Point defects in crystals that contain cobalt: maximum atomic spin moment and density of states near the Fermi level

Each of the 8 point defects in crystals that contain cobalt in the table was calculated with PBEsol in VASP, and the rows give the resulting maximum atomic spin moment and density of states near the Fermi level.

```
crystal	crystal structure	defect	max. spin moment of an atom (μB)	DOS within 0.4 eV of the Fermi level (states/eV per atom)
Co2Si	Pnma	Fe-doped, cell of 24 atoms	0.24	1.03
FeCoB2	I-4m2	25% Cu	1.19	0.54
CoSi	CsCl type	In-doped, cell of 32 atoms	0.00	0.58
CaCo2As2	I4/mmm	25% Cu	0.74	0.62
CoIrSiGe	P2_1	Si vacancy, cell of 31 atoms	0.51	0.58
CoB	Pnma	Mn-doped, cell of 32 atoms	1.13	0.43
SrCo2P2	I4/mmm	25% Sb	0.40	0.72
Co3Ir	Cmmm	8.33% Zn	1.71	1.30
```

The density of states near the Fermi level spans from 0.43 states/eV per atom for Mn-doped CoB to 1.30 states/eV per atom for Co3Ir with 8.33% Zn. The maximum atomic spin moment and the density of states near the Fermi level show no clear relation in this table.